A look at minimum direct gap, surface energy and electron affinity in films that contain sulfur

Here 16 films that contain sulfur are set side by side by their minimum direct gap, surface energy and electron affinity. Every value was computed with PBEsol using Quantum ESPRESSO 7.5.

```
crystal	crystal structure	film	minimum direct gap (eV)	surface energy (J/m²)	electron affinity (eV)
BaZnSO(100)	Cmcm	7.8 Å	2.0	0.8	2.559
Zn4SeS3(010)	Cm	5.8 Å	2.6	0.5	3.482
Mg5TeS4(100)	I-4m2	4.1 Å	1.2	0.5	3.242
HfSnS4(010)	Pc	12.6 Å	0.8	0.5	5.440
MgS(001)	rock salt	12.9 Å	3.1	0.5	2.807
HgS(110)	zinc blende	4.2 Å	1.2	0.2	4.348
Ge4TeSeS2(010)	Cm	9.9 Å	0.8	0.3	4.152
CsTlP2S6(100)	Imm2	14.2 Å	1.7	0.1	4.007
Mg4CdS5(100)	I-4m2	6.0 Å	2.6	0.6	3.418
CdS(11-20)	NiAs type	11.5 Å	1.2	0.5	5.035
NaS(10-10)	P-62m	17.5 Å	1.1	0.5	3.460
Ca2ZrSnS6(010)	P2_1/c	14.0 Å	1.0	0.6	5.182
Zn5SeS4(11-20)	R3m	3.8 Å	2.9	0.4	3.187
Ag2S(100)	Cmcm	7.0 Å	1.3	0.5	4.261
Mg3ZnS4(11-20)	R-3m	7.3 Å	1.7	0.8	3.613
Pb3SeS2(10-10)	P-3m1	7.3 Å	1.0	0.4	4.188
```

Mg4CdS5(100) and NaS(10-10) are almost identical in electron affinity, at 3.418 eV and 3.460 eV, yet their minimum direct gap differs clearly: 2.6 eV against 1.1 eV. The electron affinity and the minimum direct gap tend to pull in opposite directions: where the electron affinity is larger, the minimum direct gap is usually smaller.

The trend does not always hold. CdS(11-20) has a larger electron affinity than Ge4TeSeS2(010) (5.035 eV against 4.152 eV), yet its minimum direct gap is larger: 1.2 eV compared with 0.8 eV. Averaged over the 4 crystals that contain zinc, the minimum direct gap comes to 2.3 eV. The remaining crystals average 1.4 eV.